Here we collect 10 point defects in crystals that contain sulfur and list their maximum shift of a host atom and outward shift of the neighbours. All values were calculated with PET-OMat-S+D3(BJ), using UPET.

| crystal | crystal structure | defect | max. shift of a host atom (Å) | mean outward shift of neighbours (Å) |
|---|---|---|---|---|
| Bi2Sb2Te3S3 | Cm | Sb vacancy (3-fold site), cell of 29 atoms | 0.8 | 0.837 |
| ZrHfSe3S | P3m1 | S vacancy, +0.75% biaxial strain in the (0001) plane, cell of 23 atoms | 0.1 | 0.086 |
| Li2S | Immm | Li vacancy, +3.6% biaxial strain in the (110) plane, cell of 23 atoms | 0.2 | 0.067 |
| HfSn2SeS5 | P3m1 | S vacancy (site 2 of 5), cell of 35 atoms | 0.7 | 0.018 |
| Na4Ag4Te2SeS | I4mm | Se-on-Ag antisite, cell of 24 atoms | 0.6 | 0.012 |
| W3MoSe6S2 | Pm | W vacancy (site 1 of 3), cell of 23 atoms | 0.2 | −0.029 |
| Cd2SeS | P-4m2 | S-on-Se antisite, cell of 32 atoms | 0.1 | −0.087 |
| Cd5Se2S3 | R3m | Cd vacancy (site 1 of 5), cell of 29 atoms | 0.5 | −0.189 |
| Se5S | C2 | Se vacancy (site 3 of 3), cell of 35 atoms | 0.5 | −0.423 |
| InS | – | In vacancy, sheet, cell of 35 atoms | 1.4 | −0.774 |

The largest outward shift of the neighbours in the table belongs to the Sb vacancy in Bi2Sb2Te3S3, at 0.837 Å, and the smallest to the In vacancy in InS, at −0.774 Å. Sorting the table by outward shift of the neighbours does not put the maximum shift of a host atom in any recognisable order.